## The band gaps of crystals that contain carbon

This table brings together 9 crystals that contain carbon and reports their band gaps, which we compute with HSE06@PBE in GPAW 26.7.0. All calculations start from structures that PBE had already relaxed. We derive the mean atomic mass from the formula rather than from the calculations.

```
crystal  structure  mean atomic mass (u)  band gap (eV)
SiSnC2         R3m                    43           1.75
Si2SnC3       Imm2                    35           1.91
CsKPtC2       P3m1                    78           2.05
Si3GeC4        R3m                    26           2.13
CaBe2CS       P3m1                    20           2.16
Ag2CO3         P-1                    46           2.43
MgB2C2       P-3m1                    14           2.83
SiCO4        P-3m1                    17           3.72
CO2           C2/c                    15           9.20
```

Of all entries, CO2 shows the largest band gap (9.20 eV), while SiSnC2 shows the smallest (1.75 eV). On the whole, the band gap falls as the mean atomic mass rises: where the mean atomic mass is higher, the band gap is mostly smaller.

One exception involves CsKPtC2 and SiSnC2. Although CsKPtC2 has the higher mean atomic mass, with 78 u against 43 u, its band gap of 2.05 eV is larger than that of SiSnC2, 1.75 eV. We also find the reverse behaviour for Ag2CO3 and Si2SnC3: the mean atomic mass of Ag2CO3 (46 u) is higher than that of Si2SnC3 (35 u), but the band gap of Ag2CO3 (2.43 eV) is larger than that of Si2SnC3 (1.91 eV).